## Minimum direct gap and mean nearest-neighbour distance of crystals that contain oxygen

Here are 9 crystals that contain oxygen, with their minimum direct gap and mean nearest-neighbour distance as calculated with LDA using the unnamed code. Of all the numbers in the table, only the mean atomic mass is fixed by the formula instead of calculated.

| crystal | structure | minimum direct gap (eV) | mean nearest-neighbour distance (Å) | mean atomic mass (u) |
|---|---|---|---|---|
| ZnAl2SiO6 | I4/m | 1.955 | 1.769 | 24.34 |
| LaNb2AlO8 | C2 | 3.188 | 1.906 | 39.97 |
| TiO2 | I4_1/amd | 2.438 | 1.911 | 26.62 |
| ScGaO3 | P6_3/mmc | 3.215 | 1.946 | 32.54 |
| ZrTiO4 | Cmmm | 2.310 | 1.967 | 33.85 |
| Hf3TiO8 | P-4m2 | 2.336 | 2.008 | 59.28 |
| Zn3CdO4 | C2/m | 0.511 | 2.098 | 46.57 |
| Ba2HfTiO6 | Fm-3m | 2.502 | 2.147 | 59.70 |
| SnPbO3 | cubic perovskite | 2.825 | 2.184 | 74.78 |

ScGaO3 tops the list for minimum direct gap with 3.215 eV, while Zn3CdO4 comes last with 0.511 eV. Knowing the mean atomic mass of a crystal here says little about its minimum direct gap.